## Computed maximum atomic spin moment and maximum gap near the Fermi level for point defects in crystals that contain oxygen

This table collects calculated maximum atomic spin moment and maximum gap near the Fermi level for 18 point defects in crystals that contain oxygen, obtained with PBEsol+D3(BJ) in GPAW. Before these calculations, the structures were relaxed with r2SCAN.

| crystal | crystal structure | defect | max. spin moment of an atom (μB) | max. gap near the Fermi level (eV) |
|---|---|---|---|---|
| Si3GeO8 | C2 | Si vacancy (site 1 of 2), cell of 23 atoms | 0.595 | 2.9 |
| GeSnO4 | Pnc2 | Ge vacancy, cell of 23 atoms | 0.392 | 1.5 |
| SnSiO4 | Cmmm | 12.5% N | 0.315 | 0.7 |
| Mg2SiO4 | P-3m1 | F-doped, cell of 42 atoms | 0.292 | 3.0 |
| CsSbP2O8 | P-3 | 12.5% N | 0.292 | 2.7 |
| Ga3InO6 | Cm | P-doped, cell of 30 atoms | 0.283 | 0.6 |
| Al2O3 | Pbcn | Pb-doped, cell of 40 atoms | 0.255 | 2.6 |
| Al3GaO6 | R3 | 8.33% Sn | 0.250 | 3.3 |
| AlGa2InO6 | R3 | Pb-doped, cell of 40 atoms | 0.206 | 1.4 |
| SiO2 | I-42d | H-doped, cell of 24 atoms | 0.197 | 3.5 |
| RbMgBO3 | P6_3/mmc | Ge-doped, cell of 36 atoms | 0.193 | 2.5 |
| SrCu2O2 | I4_1/amd | 12.5% N | 0.163 | 1.6 |
| NaIO4 | I4_1/a | F-doped, cell of 24 atoms | 0.155 | 1.6 |
| CaGe2O5 | Pbam | In-doped, cell of 32 atoms | 0.131 | 2.5 |
| Li2O | antifluorite | 2.5% Cd | 0.130 | 3.2 |
| AlAgO2 | R-3m | Ag vacancy, cell of 27 atoms | 0.094 | 1.7 |
| Li14P2N6O3 | P-3 | Li vacancy (9-fold site), cell of 24 atoms | 0.074 | 3.8 |
| LiIO3 | P6_3 | I vacancy, cell of 29 atoms | 0.061 | 1.9 |

The largest maximum gap near the Fermi level in the table belongs to the Li vacancy in Li14P2N6O3, at 3.8 eV, and the smallest to P-doped Ga3InO6, at 0.6 eV. Within this table, the maximum gap near the Fermi level cannot be read from the maximum atomic spin moment. For the 3 crystals that contain lithium, the mean maximum gap near the Fermi level is 3.0 eV, against 2.1 eV for the rest.